Computed band gap and ionisation energy for films with (110) faces

The following table gives calculated values for 8 films with (110) faces. The band gap and ionisation energy were computed with PBEsol, and all runs were performed with VASP 6.6.1. The geometries were not relaxed in the present calculations. They had been relaxed earlier with LDA.

```json
[
  {"crystal": "AlAgTe2(110)", "crystal structure": "I-42d", "film": "8.8 Å", "band gap (eV)": 1.352, "ionisation energy (eV)": 5.34},
  {"crystal": "ZrO2(110)", "crystal structure": "I4_1/amd", "film": "7.0 Å", "band gap (eV)": 3.334, "ionisation energy (eV)": 5.83},
  {"crystal": "TiO2(110)", "crystal structure": "rutile", "film": "9.6 Å", "band gap (eV)": 1.445, "ionisation energy (eV)": 7.42},
  {"crystal": "GaAs(110)", "crystal structure": "Pa-3", "film": "12.2 Å", "band gap (eV)": 0.214, "ionisation energy (eV)": 4.60},
  {"crystal": "SrF2(110)", "crystal structure": "fluorite", "film": "10.0 Å", "band gap (eV)": 5.611, "ionisation energy (eV)": 6.42},
  {"crystal": "Zn2Ge2As3P(110)", "crystal structure": "–", "film": "8 Å, P at the surface", "band gap (eV)": 0.396, "ionisation energy (eV)": 5.04},
  {"crystal": "ZnGeAs2(110)", "crystal structure": "–", "film": "8 Å, As at the surface", "band gap (eV)": 0.318, "ionisation energy (eV)": 4.90},
  {"crystal": "RbKCl2(110)", "crystal structure": "P4/mmm", "film": "12.5 Å", "band gap (eV)": 4.981, "ionisation energy (eV)": 6.05}
]
```

At the upper end of the range, TiO2(110) reaches an ionisation energy of 7.42 eV. At the lower end stands GaAs(110), with 4.60 eV. On the whole, band gap and ionisation energy move in the same direction across the table, although individual crystals depart from this. The comparison of RbKCl2(110) with TiO2(110) runs against this tendency. Although the band gap of RbKCl2(110) is larger, at 4.981 eV compared with 1.445 eV, its ionisation energy of 6.05 eV is lower than the 7.42 eV of TiO2(110). For the 3 entries that contain arsenic, the mean ionisation energy amounts to 4.85 eV, as against 6.21 eV for the remainder.